### Calculated outward shift of the neighbours, maximum gap near the Fermi level and maximum shift of a host atom of point defects in crystals that contain zinc

For this numerical experiment the outward shift of the neighbours, maximum gap near the Fermi level and maximum shift of a host atom of 13 point defects in crystals that contain zinc were calculated with PBEsol, using GPAW, and the results are collected in the following table.

```
crystal     crystal structure                                                               defect  mean outward shift of neighbours (Å)  max. gap near the Fermi level (eV)  max. shift of a host atom (Å)
Zn2Hg2SeS3               P3m1                           Zn vacancy (site 2 of 2), cell of 31 atoms                                -0.061                               0.340                          0.288
ZnTe                   P6_222                                         Zn vacancy, cell of 23 atoms                                -0.137                               0.574                          0.171
Na2MgZnAs2              P-4m2  Na vacancy, −2% biaxial strain in the (001) plane, cell of 23 atoms                                -0.049                               0.627                          0.123
MgZnCd2O4                P3m1                  O vacancy (next to 1 Cd and 3 Mg), cell of 31 atoms                                -0.032                               0.757                          0.378
Zn2Cd2SeS3               P3m1                                   S-on-Se antisite, cell of 32 atoms                                -0.080                               0.867                          0.136
ZnCdSeS                  P3m1                                   Cd-on-S antisite, cell of 36 atoms                                 0.070                               0.889                          0.509
Zn2Cd4Se5S               P3m1                           Se vacancy (site 3 of 5), cell of 35 atoms                                -0.385                               0.907                          0.596
ZnCdTeSe                 P3m1                                         Te vacancy, cell of 35 atoms                                -0.149                               1.027                          1.149
MgZn2TeSe2             Cmc2_1                                         Te vacancy, cell of 23 atoms                                -0.086                               1.215                          1.165
Zn3CdSe2S2               Cmm2                                  Zn-on-Cd antisite, cell of 32 atoms                                -0.146                               1.238                          0.153
Zn3CdS4                  P3m1                    Cd-on-Zn antisite (site 1 of 3), cell of 32 atoms                                 0.133                               1.513                          0.154
Zn3BeSeS3                P3m1                           Zn vacancy (site 2 of 3), cell of 31 atoms                                -0.102                               2.321                          0.127
K3ZnH5                 I4/mcm                           K vacancy (10-fold site), cell of 35 atoms                                 0.151                               3.665                          0.222
```

Sorting the crystals by outward shift of the neighbours does not bring their maximum gap near the Fermi level into any recognizable order. The maximum gap near the Fermi level spans a range from 0.340 eV for the Zn vacancy in Zn2Hg2SeS3 up to 3.665 eV for the K vacancy in K3ZnH5.